Band gap and ionisation energy computed for films that contain sulfur

We calculate the band gap and ionisation energy of 14 films that contain sulfur with HISS in the unnamed plane-wave code, and the following table reports the results. Before these calculations, we relax the crystal structures with HSE06.

| crystal | crystal structure | film | band gap (eV) | ionisation energy (eV) |
|---|---|---|---|---|
| Cu2SiS3(110) | Cmc2_1 | 10.9 Å | 2.98 | 6.4 |
| Mg2CdSeS2(010) | Cmc2_1 | 10.7 Å | 3.81 | 7.1 |
| Sc2TeS2(010) | Immm | 7.6 Å | 2.40 | 6.1 |
| Bi2SO2(001) | Pnnm | 9.5 Å | 1.58 | 5.4 |
| Pb7Se2S5(010) | C2/m | 8.5 Å | 1.21 | 4.9 |
| AlAgHg2S4(100) | I-42m | 11.5 Å | 2.71 | 7.4 |
| Ag2GeTeS2(010) | Imm2 | 17.8 Å | 1.46 | 5.9 |
| Zn2Cd2SeS3(11-20) | R3m | 8.0 Å | 3.22 | 6.9 |
| ZnAlPS(11-20) | R3m | 13.4 Å | 2.93 | 6.6 |
| Ag3AsS4(100) | Pmn2_1 | 15.5 Å | 2.69 | 6.8 |
| BaTiS4(001) | C2/c | 13.9 Å | 2.69 | 6.1 |
| SrS3(100) | Aea2 | 13.5 Å | 2.69 | 5.4 |
| GaAg2BS4(100) | I-4 | 11.0 Å | 2.54 | 6.6 |
| BeAg2SnS4(100) | I-4 | 5.6 Å | 3.19 | 6.5 |

The band gap spans a range from 1.21 eV for Pb7Se2S5(010) to 3.81 eV for Mg2CdSeS2(010). On the whole, the ionisation energy grows with the band gap, although the trend admits exceptions.

One exception concerns Cu2SiS3(110) and Ag3AsS4(100): Cu2SiS3(110) has the larger band gap, 2.98 eV compared with 2.69 eV, but its ionisation energy, 6.4 eV, is lower than the 6.8 eV of Ag3AsS4(100). SrS3(100) and Sc2TeS2(010) form a further exception. SrS3(100) has the larger band gap (2.69 eV against 2.40 eV), but its ionisation energy of 5.4 eV is lower than the 6.1 eV of Sc2TeS2(010). AlAgHg2S4(100) and SrS3(100) have nearly the same band gap, 2.71 eV and 2.69 eV, yet their ionisation energy differs clearly: 7.4 eV against 5.4 eV.